# Computed mean nearest-neighbour distance, longitudinal speed of sound and minimum optical phonon frequency for a set of crystals of space group R-3m

For 13 crystals of space group R-3m, the mean nearest-neighbour distance, longitudinal speed of sound and minimum optical phonon frequency were computed with PET-OMAD-S. The program used was UPET 0.3.1. The table summarises the results.

| crystal | mean nearest-neighbour distance (Å) | longitudinal speed of sound (km/s) | min. optical phonon at Γ (cm⁻¹) |
|---|---|---|---|
| KPb3 | 3.34 | 1.86 | -35.8 |
| ZrHf | 3.14 | 3.45 | 49.3 |
| KYSe2 | 2.96 | 4.12 | 97.8 |
| RbBiS2 | 2.95 | 3.64 | 54.8 |
| NaYSe2 | 2.89 | 3.99 | 117.5 |
| LiYSe2 | 2.80 | 4.08 | 127.7 |
| Pd5Pt3 | 2.75 | 4.36 | 100.9 |
| AuSbS2 | 2.68 | 3.60 | 82.3 |
| Al2Cu5Rh | 2.46 | 4.98 | 74.1 |
| YSc2In2N5 | 2.29 | 7.11 | 82.6 |
| TiTaC2 | 2.18 | 6.90 | 184.2 |
| ScAl2InN4 | 2.12 | 8.49 | 113.4 |
| MgGeN2 | 2.08 | 8.50 | 212.7 |

Of the crystals in the table, MgGeN2 has the highest minimum optical phonon frequency, 212.7 cm⁻¹, and KPb3 has the lowest, -35.8 cm⁻¹. When we compare longitudinal speed of sound and minimum optical phonon frequency, we find that the two tend to rise together: a higher longitudinal speed of sound mostly goes with a higher minimum optical phonon frequency. The trend does not hold for YSc2In2N5 and LiYSe2. Although the longitudinal speed of sound of YSc2In2N5 is higher (7.11 km/s compared with 4.08 km/s), its minimum optical phonon frequency of 82.6 cm⁻¹ is lower than the 127.7 cm⁻¹ of LiYSe2. In the series LiYSe2 127.7 cm⁻¹, NaYSe2 117.5 cm⁻¹, KYSe2 97.8 cm⁻¹, a single element is replaced by the next one down its group, and each replacement lowers the minimum optical phonon frequency. The table lists phonon frequencies, and by convention an imaginary frequency is written as a negative number. When one appears, we conclude that the structure, in this form, is not stable.